## C-axis thermal expansion coefficient at 300 K and Young's modulus for a set of crystals of three elements

In this exercise we examine 7 crystals of three elements. The table reports their c-axis thermal expansion coefficient at 300 K and Young's modulus, each calculated with PET-OMAD-S as implemented in UPET.

| crystal | structure | c-axis thermal expansion coefficient at 300 K (×10⁻⁶/K) | Young's modulus (GPa) |
|---|---|---|---|
| Ta2NbN3 | P-6m2 | 5 | 485 |
| WMoSi4 | P4/mmm | 7 | 389 |
| MoSiGe | I4mm | 9 | 339 |
| KNbO2 | P6_3/mmc | 14 | 219 |
| RbLiSe | P4/nmm | 15 | 36 |
| LiCoO2 | R-3m | 19 | 225 |
| CaZn2As2 | P-3m1 | 29 | 89 |

The Young's modulus is highest for Ta2NbN3, which reaches 485 GPa, and lowest for RbLiSe, which has 36 GPa. In most cases, the crystals whose c-axis thermal expansion coefficient at 300 K is larger are those whose Young's modulus is lower. Consider, as a counterexample, LiCoO2 and KNbO2. The c-axis thermal expansion coefficient at 300 K is 19 ×10⁻⁶/K for LiCoO2 and 14 ×10⁻⁶/K for KNbO2, whereas the Young's modulus is 225 GPa and 219 GPa, so the Young's modulus of LiCoO2 is higher despite its larger c-axis thermal expansion coefficient at 300 K.